Density, minimum optical phonon frequency and maximum zone-centre phonon frequency without LO shift of crystals of three elements

Calculations with PET-OMat-S in UPET 0.3.1 were performed for 10 crystals of three elements, and the resulting density, minimum optical phonon frequency and maximum zone-centre phonon frequency without LO shift are collected in the table below.

```
crystal	structure	density (g/cm³)	min. optical phonon at Γ (cm⁻¹)	max. phonon at Γ, no LO shift (cm⁻¹)
TcWO6	P4/mmm	5.7	-97.0	935
B2AsN	P-4m2	4.7	306.7	805
CaSnO3	cubic perovskite	5.1	-137.5	706
LuOF	R-3m	9.4	98.9	496
Nb3SnS8	P-4m2	4.5	-100.0	371
SrAlGe	P-6m2	4.0	62.9	347
Al2PCl	R-3m	2.5	-87.2	289
AlCu2Se2	I4/mmm	5.8	-93.0	186
Na3SbTe4	Pm-3m	4.6	-41.8	169
AgAu3Sb	P2/m	12.7	16.0	144
```

The lowest density is obtained for Al2PCl, with 2.5 g/cm³, and the highest for AgAu3Sb, with 12.7 g/cm³. No clear relation between the density and the minimum optical phonon frequency is seen in this table.

A negative entry in the phonon frequency table stands for an imaginary frequency. Where one occurs, the structure is regarded as not stable in this form.